### Calculated mean nearest-neighbour distances for crystals that contain zinc

For 9 crystals that contain zinc, the mean nearest-neighbour distances were calculated with PBE+U+D3(BJ) using the unnamed code, and the results are collected in the table below. Of the quantities tabulated, only the mean atomic mass is obtained from the formula rather than calculated.

| crystal | structure | mean atomic mass (u) | mean nearest-neighbour distance (Å) |
|---|---|---|---|
| Mg5ZnSe6 | P4/mmm | 55 | 2.68 |
| ZnTe | zinc blende | 96 | 2.64 |
| ZnCdTeSe | Pmm2 | 96 | 2.58 |
| Zn4Te3S | P-43m | 85 | 2.48 |
| Zn2TeS | P-4m2 | 73 | 2.44 |
| Zn4TeS3 | P-43m | 61 | 2.39 |
| ZnS | zinc blende | 49 | 2.33 |
| Mg5ZnO6 | P4/mmm | 24 | 2.10 |
| Mg3Zn2HgO6 | C2 | 42 | 2.00 |

In terms of mean nearest-neighbour distance, Mg5ZnSe6 (2.68 Å) and Mg3Zn2HgO6 (2.00 Å) mark the two ends of the range. On balance, a higher mean atomic mass goes with a larger mean nearest-neighbour distance in this set. An exception is Zn4Te3S compared with Mg5ZnSe6: although the mean atomic mass of Zn4Te3S is higher (85 u against 55 u), its mean nearest-neighbour distance is smaller (2.48 Å against 2.68 Å).